This table covers 9 point defects in crystals that contain sulfur. For each crystal it gives gap between filled and empty levels, outward shift of the neighbours and maximum shift of a host atom. The values come from rev-vdW-DF2 calculations run in CP2K 2026.2.

| crystal | crystal structure | defect | gap between filled and empty levels (eV) | mean outward shift of neighbours (Å) | max. shift of a host atom (Å) |
|---|---|---|---|---|---|
| K2Sb4S7 | C2/c | Sb-on-K antisite, cell of 26 atoms | 0.000 | -0.10 | 0.483 |
| WMoSe3S | P3m1 | Mo vacancy, cell of 23 atoms | 0.000 | -0.07 | 0.070 |
| W3MoS8 | Pmm2 | S vacancy (site 1 of 4), cell of 23 atoms | 0.453 | -0.04 | 0.051 |
| Mo4Te6SeS | Pm | Te vacancy (site 3 of 6), cell of 23 atoms | 0.000 | -0.04 | 0.092 |
| PtSn2Se5S | P3m1 | Se-on-Sn antisite (site 1 of 2), cell of 36 atoms | 0.000 | -0.03 | 0.039 |
| Ge2TeS | R3m | S vacancy, cell of 27 atoms | 0.110 | -0.02 | 0.083 |
| HfSnS4 | P3m1 | S vacancy (site 1 of 4), cell of 23 atoms | 0.723 | -0.01 | 0.818 |
| W3MoSe6S2 | Cm | Se-on-S antisite (site 2 of 2), cell of 24 atoms | 0.889 | 0.03 | 0.033 |
| PtSnS4 | P2/m | S-on-Pt antisite, −2.25% biaxial strain in the (001) plane, cell of 24 atoms | 0.675 | 0.19 | 0.585 |

Of all crystals in the table, the S vacancy in HfSnS4 has the largest maximum shift of a host atom, with 0.818 Å. The Se-on-S antisite in W3MoSe6S2 has the smallest, with 0.033 Å. Knowing the maximum shift of a host atom of a crystal in this table says little about its outward shift of the neighbours.